We calculated the minimum direct gap, elastic constant C13, static permittivity and effective hole mass of 16 crystals of space group I-4 with PBEsol in the unnamed plane-wave code, and the table collects the results.

```
crystal,minimum direct gap (eV),C13 (GPa),static relative permittivity,hole mass (mₑ)
AlPO4,5.8,13.1,3.83,4.20
LiAl2AgS4,2.9,51.1,7.55,1.59
Na2GaInS4,2.2,30.2,8.26,0.64
LiCdAgSiS4,2.0,43.5,8.77,1.08
LiAl2AgTe4,1.8,32.8,9.45,0.38
Zn4BeSe5,1.7,53.7,9.84,0.27
AlGaCdSe4,1.8,30.7,10.21,0.31
AlCu2BSe4,1.4,69.6,10.67,0.39
Al5AsP4,1.8,63.9,10.72,0.33
Al4SeC2S,1.4,86.9,11.27,0.43
Cd2SiGeN4,1.6,145.1,11.66,1.05
Al4GaAs5,1.6,53.5,12.22,0.21
Al5Sb4As,1.5,42.8,13.05,0.19
Ga5AsP4,1.5,57.8,13.11,0.18
LuYV2O8,2.7,105.9,16.75,2.05
YV2InO8,2.1,111.3,19.07,2.27
```

Of the crystals listed, 3 contain oxygen. Their mean minimum direct gap is 3.5 eV, compared with 1.8 eV for the others. A larger minimum direct gap tends to go with a larger effective hole mass in this table. The tendency does not hold for Zn4BeSe5 and Al4SeC2S. Although Zn4BeSe5 has the larger minimum direct gap, 1.7 eV compared with 1.4 eV, its effective hole mass of 0.27 mₑ is smaller than the 0.43 mₑ of Al4SeC2S.